The volume per atom and formation energy of crystals of space group Imm2

With AM05 in SIESTA 5.4.2, the volume per atom and formation energy were calculated for 15 crystals of space group Imm2, and the table collects the results.

| crystal | volume per atom (Å³) | formation energy (eV/atom) |
|---|---|---|
| TiTaVN3 | 9.5 | -1.529 |
| TiCr3N2 | 9.7 | -0.797 |
| AlGaTeS2 | 25.5 | -0.742 |
| BaSrSn2Se6 | 29.4 | -0.986 |
| SrCaSn2Se6 | 28.4 | -0.910 |
| Ga2InAs3 | 24.9 | -0.294 |
| SiC | 10.7 | 0.111 |
| Ga2InN3 | 12.8 | -0.449 |
| Zn3Cd2O5 | 13.4 | -1.260 |
| Ga2InP3 | 22.1 | -0.322 |
| AlIn2SbAs2 | 29.0 | -0.200 |
| Al2W2S7O | 17.8 | -0.751 |
| NbSbCS | 17.0 | -0.033 |
| Ga2InSb3 | 31.1 | -0.126 |
| TiW3N2 | 11.8 | -0.700 |

At the extremes of formation energy stand SiC with 0.111 eV/atom and TiTaVN3 with -1.529 eV/atom. No evident pattern links the formation energy to the volume per atom among these crystals. The 3 crystals that contain antimony have a mean formation energy of -0.120 eV/atom, the others one of -0.719 eV/atom.